# Calculated densities for crystals of three elements

Below you will find densities of 20 crystals of three elements. The numbers come from PET-MAD-S 1.6 calculations run in UPET. The mean atomic mass column is worked out from the formula and is not an output of the calculations.

```json
[
  {"crystal": "Si2CN4", "structure": "Aea2", "density (g/cm³)": 2.23, "mean atomic mass (u)": 17.74},
  {"crystal": "CaHF", "structure": "half-Heusler", "density (g/cm³)": 2.51, "mean atomic mass (u)": 20.03},
  {"crystal": "Sc3BN4", "structure": "R-3m", "density (g/cm³)": 4.24, "mean atomic mass (u)": 25.21},
  {"crystal": "Al2InN3", "structure": "P3m1", "density (g/cm³)": 4.83, "mean atomic mass (u)": 35.13},
  {"crystal": "AlTlF4", "structure": "I4/mcm", "density (g/cm³)": 6.22, "mean atomic mass (u)": 51.23},
  {"crystal": "ScAgS2", "structure": "I-42d", "density (g/cm³)": 3.72, "mean atomic mass (u)": 54.24},
  {"crystal": "MgAgP", "structure": "P4/nmm", "density (g/cm³)": 5.12, "mean atomic mass (u)": 54.38},
  {"crystal": "VAg3O4", "structure": "I-42m", "density (g/cm³)": 5.98, "mean atomic mass (u)": 54.82},
  {"crystal": "Nb2SiC", "structure": "Pmmn", "density (g/cm³)": 6.70, "mean atomic mass (u)": 56.48},
  {"crystal": "Al4CuPt", "structure": "R-3m", "density (g/cm³)": 6.09, "mean atomic mass (u)": 61.09},
  {"crystal": "ZnNiCu2", "structure": "P4/mmm", "density (g/cm³)": 9.06, "mean atomic mass (u)": 62.79},
  {"crystal": "LaClO", "structure": "P4/nmm", "density (g/cm³)": 5.39, "mean atomic mass (u)": 63.45},
  {"crystal": "Cu2AuCl3", "structure": "P-3m1", "density (g/cm³)": 6.74, "mean atomic mass (u)": 71.74},
  {"crystal": "GeSn3C2", "structure": "Imm2", "density (g/cm³)": 5.82, "mean atomic mass (u)": 75.46},
  {"crystal": "Hf3NbC4", "structure": "Pm-3m", "density (g/cm³)": 11.60, "mean atomic mass (u)": 84.55},
  {"crystal": "Hf5NbC6", "structure": "C2/m", "density (g/cm³)": 11.96, "mean atomic mass (u)": 88.12},
  {"crystal": "Pb2PF", "structure": "R-3m", "density (g/cm³)": 8.48, "mean atomic mass (u)": 116.09},
  {"crystal": "Au2Ge2Te5", "structure": "P3m1", "density (g/cm³)": 8.42, "mean atomic mass (u)": 130.80},
  {"crystal": "BaPtSb", "structure": "P-6m2", "density (g/cm³)": 8.45, "mean atomic mass (u)": 151.39},
  {"crystal": "Tl3SbTe3", "structure": "R3m", "density (g/cm³)": 7.12, "mean atomic mass (u)": 159.67}
]
```

Sorting by mean atomic mass mostly sorts by density as well: crystals with a higher mean atomic mass generally show a higher density. Tl3SbTe3 and Hf3NbC4 are a case where it does not hold. Tl3SbTe3 has 159.67 u for mean atomic mass and Hf3NbC4 has 84.55 u, yet the density of Tl3SbTe3 is lower, at 7.12 g/cm³ against 11.60 g/cm³. For Tl3SbTe3, the larger volume per atom (37.2 Å³, versus 12.1 Å³ for Hf3NbC4) is what makes it less dense, even though its atoms are heavier on average.